This table covers 13 crystals of space group R3m. It gives their minimum direct gaps, calculated with revTPSS. The program was VASP 6.6.1. The crystal structures were relaxed beforehand with a different method, PBEsol. The mass column needs no calculation. The formula fixes it.

| crystal | minimum direct gap (eV) | mean atomic mass (u) |
|---|---|---|
| SrMgSO | 2.4 | 40.0 |
| BaMgSO | 2.6 | 52.4 |
| Zn3Cd2Se2S3 | 1.5 | 67.5 |
| Ga3In2As4P | 0.2 | 76.9 |
| Zn3Cd2S5 | 1.6 | 58.1 |
| MgZn3O4 | 1.0 | 35.6 |
| Al3In2Sb5 | 0.8 | 91.9 |
| CaMgSO | 2.2 | 28.1 |
| Zn5SeS4 | 1.8 | 53.4 |
| Ga5As4P | 0.9 | 67.9 |
| Al3InAs2P2 | 1.9 | 50.9 |
| CsLiTaNbO6 | 2.9 | 51.0 |
| Ga5As2P3 | 1.2 | 59.1 |

Of all entries, CsLiTaNbO6 has the largest minimum direct gap: 2.9 eV. At the other end is Ga3In2As4P, with 0.2 eV. In most cases a larger minimum direct gap goes with a lower mean atomic mass. This is a tendency, not a law.

Not every pair fits. For BaMgSO the minimum direct gap is 2.6 eV and the mean atomic mass is 52.4 u. For MgZn3O4 they are 1.0 eV and 35.6 u. The mean atomic mass of BaMgSO is higher, although its minimum direct gap is larger. Crystals that contain gallium: 3 entries, mean minimum direct gap 0.8 eV. All others: mean minimum direct gap 1.9 eV. The minimum direct gap increases step by step in CaMgSO 2.2 eV, SrMgSO 2.4 eV, BaMgSO 2.6 eV. Only one element changes, down the group.